We calculated the maximum gap near the Fermi level and distance to the site's neighbours of 9 point defects in crystals that contain strontium with r2SCAN as implemented in VASP 6.6.1, and the values are collected in the table.

```
crystal    crystal structure                      defect  max. gap near the Fermi level (eV)  mean distance to neighbours (Å)
SrCl2               fluorite                    12.5% Se                               4.232                             3.11
SrCa4S5                 R-3m  Cl-doped, cell of 30 atoms                               2.842                             2.98
SrClF                 P4/nmm                       25% O                               4.543                             2.52
SrWO4                 I4_1/a                      25% Lu                               3.657                             2.37
Sr2NbAlO6              Fm-3m   S-doped, cell of 40 atoms                               2.904                             2.24
Sr3P2O8                 R-3m                     3.12% F                               2.598                             2.22
Sr2ZrTiO6               I4/m                     16.7% N                               1.608                             2.09
SrTiO3                I4/mcm                     16.7% N                               0.773                             2.01
Sr2MnO4               I4/mmm  Cr-doped, cell of 28 atoms                               0.350                             1.92
```

When the crystals were compared pairwise, the one with the larger maximum gap near the Fermi level usually also had the larger distance to the site's neighbours. The trend was broken by SrWO4 with 25% Lu and Cl-doped SrCa4S5: although the maximum gap near the Fermi level was larger for SrWO4 with 25% Lu (3.657 eV) than for Cl-doped SrCa4S5 (2.842 eV), the distance to the site's neighbours of SrWO4 with 25% Lu was smaller, at 2.37 Å against 2.98 Å. With 4.543 eV, SrClF with 25% O showed the largest maximum gap near the Fermi level of all entries. At the other end, the maximum gap near the Fermi level of Cr-doped Sr2MnO4 was 0.350 eV. For the 6 crystals that contain oxygen, the maximum gap near the Fermi level averaged 1.982 eV. The other crystals averaged 3.872 eV.